The table below lists the elastic constant C11, elastic constant C44, lattice parameter c and density of 6 crystals of space group P6_222, all calculated with PBE in the unnamed plane-wave code.

```
crystal  C11 (GPa)  C44 (GPa)   c (Å)  density (g/cm³)
NbPb2          134       37.4  7.6880             11.8
MoPb2          121       39.7  7.6220             12.5
TaGe2          274       98.2  6.8079             11.0
NbGe2          270      101.0  6.8323              8.0
NbSi2          348      133.1  6.6113              5.6
VSi2           366      134.4  6.3633              4.6
```

Among the crystals in the table, VSi2 has the highest elastic constant C44, at 134.4 GPa, and NbPb2 the lowest, at 37.4 GPa. As a rule, though not without exceptions, the crystals whose density is higher are those whose elastic constant C44 is lower. A case that does not fit is that of MoPb2 and NbPb2. The density is 12.5 g/cm³ for MoPb2 and 11.8 g/cm³ for NbPb2, and the elastic constant C44 is 39.7 GPa and 37.4 GPa, so the crystal with the higher density here has the higher elastic constant C44.